**Screening of crystals of space group P3m1 that contain tin by density of states near the Fermi level, density and lattice parameter a**

For this screening we calculated the density of states near the Fermi level, density and lattice parameter a of 7 crystals of space group P3m1 that contain tin using rSCAN as implemented in VASP 6.6.1, and the results are collected in the table. The mean atomic mass in the table is not a calculated result but follows directly from each formula.

| crystal | DOS within 0.2 eV of the Fermi level (states/eV per atom) | density (g/cm³) | mean atomic mass (u) | a (Å) |
|---|---|---|---|---|
| SiSn2Pb5 | 0.220 | 7.269 | 163 | 4.683 |
| In2NiSn | 0.507 | 7.603 | 102 | 3.476 |
| InCuSnBi | 0.491 | 8.330 | 127 | 4.500 |
| TaSn2B | 0.196 | 8.515 | 107 | 3.918 |
| CuAgSnBi | 0.362 | 9.228 | 125 | 4.347 |
| NiCuSnBi | 0.409 | 9.802 | 112 | 4.133 |
| CuAuSnBi | 0.424 | 10.949 | 147 | 4.395 |

- The largest lattice parameter a belongs to SiSn2Pb5 and the smallest lattice parameter a to In2NiSn, with 4.683 Å and 3.476 Å respectively.
- Sorting the table by mean atomic mass shows that the lattice parameter a mostly increases along with it, in the sense that a higher mean atomic mass tends to go with a larger lattice parameter a.
- Compare CuAuSnBi with InCuSnBi: the mean atomic mass is higher for CuAuSnBi (147 u against 127 u), while the lattice parameter a is smaller (4.395 Å against 4.500 Å).